Calculated substitution energy and density of states near the Fermi level of lead-doped crystals

Calculations with r2SCAN in the unnamed code gave the substitution energy and density of states near the Fermi level of 14 lead-doped crystals. The table below shows the results.

```
crystal,crystal structure,defect,substitution energy (eV),DOS within 0.4 eV of the Fermi level (states/eV per atom)
In5P3N2,R3m,"Pb-doped, cell of 30 atoms",1.35,0.09
NbSiAs,P4/nmm,"Pb-doped, cell of 24 atoms",1.92,0.24
NaIn2TlC2,P-6m2,"Pb-doped, cell of 24 atoms",0.36,0.27
Zn3Al2Pt3,Pm,"Pb-doped, cell of 32 atoms",2.89,0.28
MgPt5P,P4/mmm,"Pb-doped, cell of 28 atoms",2.30,0.30
Cu5Au3Sn8,P2/m,"Pb-doped, cell of 32 atoms",0.23,0.33
Sc6In2CN,Fm-3m,"Pb-doped, cell of 40 atoms",0.07,0.36
In4Te3,R-3m,"Pb-doped, cell of 28 atoms",-0.20,0.39
Ti4O5,I4/m,"Pb-doped, cell of 36 atoms",6.39,0.45
Ti2Al2Cu2PtIr,P-4m2,"Pb-doped, cell of 32 atoms",2.24,0.46
AlCo,CsCl type,"Pb-doped, cell of 32 atoms",4.12,0.56
Ti3AlC,Pm-3m,"Pb-doped, cell of 40 atoms",0.68,0.68
Ti5Sn3,P6_3/mcm,"Pb-doped, cell of 32 atoms",0.76,0.84
MgSc,CsCl type,"Pb-doped, cell of 32 atoms",-1.32,0.95
```

Knowing the density of states near the Fermi level of a crystal in this table says little about its substitution energy. Among these crystals, the density of states near the Fermi level is highest for Pb-doped MgSc and lowest for Pb-doped In5P3N2. The values are 0.95 states/eV per atom and 0.09 states/eV per atom.

Only neutral defects are considered. The pure elements serve as the source and sink of the exchanged atoms.